# Results for crystals of space group P3m1: formation energy, density and mean nearest-neighbour distance

For 9 crystals of space group P3m1, the following table gives the formation energy, density and mean nearest-neighbour distance as calculated with SevenNet-l3i5 in SevenNet 0.13.0. We take the mean atomic mass directly from the formula rather than from the calculations.

```
crystal     formation energy (eV/atom)  mean atomic mass (u)  density (g/cm³)  mean nearest-neighbour distance (Å)
GaAgO2                          -0.936                    52             6.28                                1.955
Zn2CdHg3O6                      -0.675                    78             8.08                                2.112
AlGa5N6                         -0.663                    38             5.51                                1.948
NbWCN                           -0.313                    76            11.54                                2.196
GaB2PN2                         -0.256                    25             4.43                                1.702
VRuCN                           -0.172                    45             7.60                                2.032
SiGe3Sn4                         0.047                    90             5.20                                2.600
Si3GeSnC3                        0.320                    39             4.53                                2.005
Si5C7                            0.443                    19             3.23                                1.759
```

SiGe3Sn4 has the largest mean nearest-neighbour distance in the table, 2.600 Å, and GaB2PN2 has the smallest, 1.702 Å. Where the mean atomic mass is higher, the mean nearest-neighbour distance is mostly larger too. The tendency does not hold for GaAgO2 and VRuCN. With 52 u against 45 u, GaAgO2 has the higher mean atomic mass, yet its mean nearest-neighbour distance is smaller: 1.955 Å against 2.032 Å.